### Electron affinity, minimum direct gap and ionisation energy of films that contain arsenic

Each row of the table is one of 13 films that contain arsenic. The columns hold electron affinity, minimum direct gap and ionisation energy. These were obtained from calculations with r2SCAN in VASP. The crystal structures were relaxed beforehand with PBEsol.

```
crystal             crystal structure                     film  electron affinity (eV)  minimum direct gap (eV)  ionisation energy (eV)
Ga5SbAs4(11-20)                   R3m                    6.1 Å                     4.7                    0.568                   5.115
Rh4As3PTe4(001)                     –   12 Å, P at the surface                     4.7                    0.267                   4.906
RhAsTe(001)                         –  12 Å, As at the surface                     4.7                    0.293                   4.907
CdGeAs2(110)                    I-42d                    8.4 Å                     4.4                    0.981                   5.175
AlInAsP(11-20)                    R3m                   10.2 Å                     4.3                    1.505                   5.462
AlGa4As5(100)                     I-4                    9.0 Å                     4.0                    1.193                   5.051
AlBAs2(11-20)                     R3m                    3.7 Å                     3.9                    1.798                   5.728
Al2AsP(010)                    Pmc2_1                   20.4 Å                     3.9                    1.965                   5.629
GaIn4As5(11-20)                   R3m                    8.5 Å                     3.9                    1.246                   5.164
GaIn4Sb3As2(11-20)                R3m                    8.9 Å                     3.8                    1.106                   4.889
GaInBiAs(11-20)                   R3m                    8.8 Å                     3.8                    0.828                   4.600
GaInSbAs(11-20)                  P3m1                    4.3 Å                     3.8                    1.642                   5.409
AlAs(11-20)                  wurtzite                   16.0 Å                     3.8                    1.977                   5.623
```

Crystals with a higher ionisation energy mostly have a larger minimum direct gap as well. Compare Ga5SbAs4(11-20) with GaIn4Sb3As2(11-20). The ionisation energy is 5.115 eV for Ga5SbAs4(11-20) and 4.889 eV for GaIn4Sb3As2(11-20), so it is higher for Ga5SbAs4(11-20). The minimum direct gap is 0.568 eV for Ga5SbAs4(11-20) and 1.106 eV for GaIn4Sb3As2(11-20), which is smaller for Ga5SbAs4(11-20). The comparison of Rh4As3PTe4(001) with GaInBiAs(11-20) gives another exception. Rh4As3PTe4(001) reaches the higher ionisation energy of the two, with 4.906 eV for Rh4As3PTe4(001) and 4.600 eV for GaInBiAs(11-20). For minimum direct gap, the value of Rh4As3PTe4(001) is smaller, with 0.267 eV for Rh4As3PTe4(001) and 0.828 eV for GaInBiAs(11-20). RhAsTe(001) and GaIn4Sb3As2(11-20) stand close together in ionisation energy, at 4.907 eV and 4.889 eV. In minimum direct gap they are clearly apart, at 0.293 eV and 1.106 eV. Of the crystals in the table, 5 contain aluminium. Their mean minimum direct gap is 1.688 eV. For the rest the mean is 0.866 eV. The minimum direct gap ranges from 0.267 eV for Rh4As3PTe4(001) to 1.977 eV for AlAs(11-20).